## A survey of volume per atom and band gap in crystals of space group R3 that contain tin

What follows is a table of 10 crystals of space group R3 that contain tin, each given with its volume per atom and band gap. None of these figures was measured: they come from calculations with r2SCAN, carried out in VASP.

```
crystal     volume per atom (Å³)  band gap (eV)
MgHfZnSnO6                  11.3           3.85
Ca2TiSnO6                   12.8           3.71
ScAlSnPbO6                  12.1           2.81
CaCdSn2O6                   13.3           2.51
Al2SnPbO6                   10.9           1.74
Ge7Sn5                      27.7           0.00
CuPdSn2                     19.5           0.00
InAu4Sn                     20.1           0.00
Zr3Hf3AlSn                  21.4           0.00
Ru4SiSn3                    16.3           0.00
```

A larger band gap usually goes along with a smaller volume per atom, although the pattern is not strict. The trend fails for Ca2TiSnO6 against Al2SnPbO6: Ca2TiSnO6 leads in band gap (3.71 eV against 1.74 eV), but its volume per atom is larger (12.8 Å³ against 10.9 Å³). Those 5 crystals that contain oxygen average 12.1 Å³ in volume per atom, while the remaining ones average 21.0 Å³.